For 8 crystals that contain cobalt, the maximum atomic spin moment and band gap listed here were calculated with mBJ, using VASP 6.6.1. The crystal structures had been relaxed with PBEsol before these calculations.

| crystal | structure | max. spin moment of an atom (μB) | band gap (eV) |
|---|---|---|---|
| CoCu2SnS4 | Fmm2 | 2.38 | 0.45 |
| MgCo2O3 | P3m1 | 2.73 | 1.90 |
| Co2WSnO7 | Cm | 2.77 | 2.35 |
| Co2WSiO7 | Cm | 2.79 | 2.73 |
| ZnCoF4 | Cmmm | 2.86 | 5.76 |
| CoF2 | rutile | 2.85 | 5.91 |
| CaCoF4 | Cmmm | 2.86 | 6.02 |
| MgCoF4 | Cmmm | 2.86 | 6.07 |

The band gap ranges from 0.45 eV for CoCu2SnS4 to 6.07 eV for MgCoF4. In general, a larger band gap goes together with a larger maximum atomic spin moment, though not in every case. One exception is CoF2: its band gap is larger than that of ZnCoF4 (5.91 eV against 5.76 eV), yet its maximum atomic spin moment, 2.85 μB, is smaller than that of ZnCoF4, 2.86 μB. Splitting the table, the 4 crystals that contain fluorine average 5.94 eV in band gap, and the rest 1.86 eV.